**Crystals of space group P2_1/c and their mean nearest-neighbour distance, shear modulus and bulk modulus**

The table below lists the mean nearest-neighbour distance, shear modulus and bulk modulus of 9 crystals of space group P2_1/c, calculated with PBEsol in VASP 6.6.1.

| crystal | mean nearest-neighbour distance (Å) | shear modulus (GPa) | bulk modulus (GPa) |
|---|---|---|---|
| RbTlBr4 | 2.83 | 5 | 14.28 |
| RbHSO4 | 1.54 | 7 | 15.36 |
| PdPtSe2S2 | 2.28 | 21 | 39.87 |
| KAgO2 | 2.15 | 28 | 62.54 |
| PdPtTe4 | 2.71 | 28 | 98.47 |
| HfSe2 | 2.64 | 35 | 58.27 |
| IrCS4 | 1.89 | 39 | 60.48 |
| HfGeO4 | 1.92 | 112 | 224.33 |
| OsAsS | 2.35 | 124 | 191.12 |

Knowing the shear modulus of a crystal here tells you little about its mean nearest-neighbour distance. The mean nearest-neighbour distance ranges from 1.54 Å for RbHSO4 up to 2.83 Å for RbTlBr4.